**Calculated band gaps for crystals that contain silicon**

For 11 crystals that contain silicon, the table gives the band gaps. These values come from calculations with r2SCAN+D3(BJ), carried out in the unnamed code. For the structures themselves we relied on a previous relaxation with PBE. The mean atomic mass is not a calculated result. It follows directly from the formula.

```
crystal           mean atomic mass (u)  band gap (eV)
ZrWSi2Ge2 (Amm2)                    79           0.00
Ti3NbSi2Ge2 (Pm)                    55           0.00
Si4Ge4SnC (Imm2)                    53           0.00
Si3Ge4Sn2C (Cm)                     62           0.00
SiSn (Amm2)                         73           0.00
SrCaSi (Pnma)                       52           0.71
K2BaSi4 (Ima2)                      47           1.37
SiC (R3m)                           20           2.35
SnSiO4 (Cmmm)                       35           2.51
Zr3SiO8 (Pmm2)                      36           3.38
Na4SiGeO6 (Cm)                      24           3.81
```

If we compare the mean atomic mass with the band gap, the one generally rises as the other falls, though not in every case. One exception is Zr3SiO8 compared with SiC. Although the mean atomic mass of Zr3SiO8 is higher, at 36 u against 20 u, its band gap of 3.38 eV is larger than the 2.35 eV of SiC. It should be said that such calculations cannot tell us whether each of these crystals can actually be made. Some are known only on paper.